The table below holds 14 crystals that contain arsenic. Its columns give the density and Debye temperature. The values come from calculations with PET-MAD-S 1.6 in UPET 0.3.1.

```
crystal        structure  density (g/cm³)  elastic Debye temperature (K)
Al3As2P            I-4m2            3.277                         422.86
ZnBeGe2As2P2          C2            4.486                         403.85
Al2Ga3InAs4N2         Cm            5.179                         388.05
Al3SbAs2            P2/m            4.854                         347.18
Cu3AsS4            I-42m            4.500                         341.10
Ca3Ag3AsP2           P-6            5.251                         337.50
NaScAg2AsP          P321            5.680                         306.69
In2AsN             P-4m2            6.211                         281.77
Ga3In3SbAs5           Cm            5.486                         262.99
MgIn2SnAs4            P1            4.961                         235.41
Ga2In4Sb3As3          C2            5.585                         232.67
CdPbAsP              P-4            6.224                         201.93
Ba2Cd2BiAsF2      P2_1/m            6.782                         200.07
Th4As3P            Im-3m           10.376                         133.82
```

A higher Debye temperature usually means a lower density in this table. The link is a tendency, not an exact one. One exception is NaScAg2AsP against MgIn2SnAs4. NaScAg2AsP has the higher Debye temperature (306.69 K against 235.41 K). Yet its density is higher: 5.680 g/cm³ against 4.961 g/cm³.

The mean Debye temperature is 386.03 K for the 3 crystals that contain aluminium. It is 267.07 K for the others. Of all crystals in the table, Al3As2P has the highest Debye temperature, at 422.86 K. The lowest Debye temperature belongs to Th4As3P, at 133.82 K.

Keep one limit in mind. Such calculations cannot show that every crystal here can be made. Some have only been described on paper.